### Crystals that contain silver: calculated densities of states near the Fermi level

I ran PBE calculations in CP2K 2026.2 for 16 crystals that contain silver and collected their densities of states near the Fermi level in the table below. Structural relaxation was done separately, with PBEsol, before the calculations reported here. Mean atomic mass is fixed by the formula, so it is not a result of these calculations.

```
crystal              DOS within 0.2 eV of the Fermi level (states/eV per atom)  mean atomic mass (u)
LuCo3Ag2 (P6/mmm)                                                        0.808                    95
Ag3Ir (Pmm2)                                                             0.714                   129
AgW3 (Cmmm)                                                              0.608                   165
LiAgOs2O6 (R32)                                                          0.603                    59
NiCu5AgPt (Pmm2)                                                         0.466                    85
Ni2Cu3AgSn2 (R3m)                                                        0.402                    82
Mg2AgSn2 (I4_1/amd)                                                      0.401                    79
Al2CuAg (P4mm)                                                           0.367                    56
Cu2Ag3PdSn2 (Pm)                                                         0.305                    99
LiMgAgTe2 (C2/m)                                                         0.290                    79
AlCu2Ag2 (R3m)                                                           0.289                    74
Zn3Ag3AsP2 (P-6)                                                         0.282                    73
AgAu5 (C2/m)                                                             0.273                   182
AlCu2Ag (Heusler)                                                        0.261                    65
Ag3Sn (Pmmn)                                                             0.255                   111
AgW2O6 (Fm-3m)                                                           0.156                    64
```

I find the highest density of states near the Fermi level for LuCo3Ag2, 0.808 states/eV per atom, and the lowest density of states near the Fermi level for AgW2O6, 0.156 states/eV per atom. Within this table, the density of states near the Fermi level does not follow the mean atomic mass in either direction.

Some of these crystals exist only on paper, and calculations like these do not show which of them can be made.